# A survey of elemental crystals by calculated volume per atom and density

In what follows, 8 elemental crystals are compared by their volume per atom and density, all calculated with r2SCAN+D3(BJ) in GPAW 26.7.0.

| crystal | volume per atom (Å³) | density (g/cm³) |
|---|---|---|
| Br (Cmce) | 31.23 | 4.25 |
| Ga (Cmce) | 19.03 | 6.08 |
| S (C222_1) | 24.66 | 2.16 |
| Tl (bcc) | 29.08 | 11.67 |
| S (Pnnm) | 25.33 | 2.10 |
| Ge (diamond) | 22.59 | 5.34 |
| Se (P3_121) | 26.61 | 4.93 |
| C (diamond) | 5.61 | 3.56 |

Within this set, knowing the volume per atom gives no clear indication of the density. The density of a crystal is the mean atomic mass over the volume per atom, and for masses in u and volumes in Å³ a factor of 1.6605 converts the result to g/cm³. The volume per atom ranges from 5.61 Å³ for C to 31.23 Å³ for Br.